## Calculated band gap and formation energy of crystals of space group P2_12_12_1

Band gap and formation energy, calculated with PBEsol in Quantum ESPRESSO, for 6 crystals of space group P2_12_12_1. Values are below. Mean atomic mass was taken from the chemical formula. No calculation involved. Band gaps from PBEsol are usually smaller than measured ones.

```
crystal  mean atomic mass (u)  band gap (eV)  formation energy (eV/atom)
PdSeS                   72.48            0.0                      −0.294
ZrHfO4                  55.62            3.6                      −3.573
SnF2                    52.24            3.1                      −2.276
NbSe2F                  67.46            0.5                      −1.138
BaSiO3                  42.68            4.7                      −3.040
BaGeO3                  51.59            3.7                      −2.333
```

Where the band gap is larger, the mean atomic mass is mostly lower. Compare ZrHfO4 and SnF2. ZrHfO4 has the larger band gap, 3.6 eV against 3.1 eV. But its mean atomic mass is higher, 55.62 u against 52.24 u. 3 crystals contain oxygen. Their mean band gap is 4.0 eV. The others average 1.2 eV.